# Crystals of space group C2/m and their minimum direct gap and mean nearest-neighbour distance

What follows is a table of 11 crystals of space group C2/m with their minimum direct gap and mean nearest-neighbour distance. None of the values is measured. All were calculated at the LDA level using SIESTA 5.4.2.

```
crystal,minimum direct gap (eV),mean nearest-neighbour distance (Å)
GeAs,0.19,2.47
Sc5InN6,0.34,2.20
GaCuBr4,0.42,2.54
TeSe2,0.52,2.58
Pb4Te3Se,0.56,3.11
AlIn3N4,1.34,2.15
AgBiO2,1.66,2.07
TiO2,2.99,1.84
LiScZr2O6,3.36,2.00
ZrO2,4.60,1.99
HfO2,5.18,1.97
```

Of all the crystals listed, Pb4Te3Se has the largest mean nearest-neighbour distance (3.11 Å) and TiO2 the smallest (1.84 Å). The minimum direct gap and the mean nearest-neighbour distance tend to run against each other. Where the minimum direct gap is larger, the mean nearest-neighbour distance is mostly smaller. One exception is Pb4Te3Se compared with GeAs. Although the minimum direct gap of Pb4Te3Se is larger, at 0.56 eV against 0.19 eV, its mean nearest-neighbour distance of 3.11 Å is larger than the 2.47 Å of GeAs.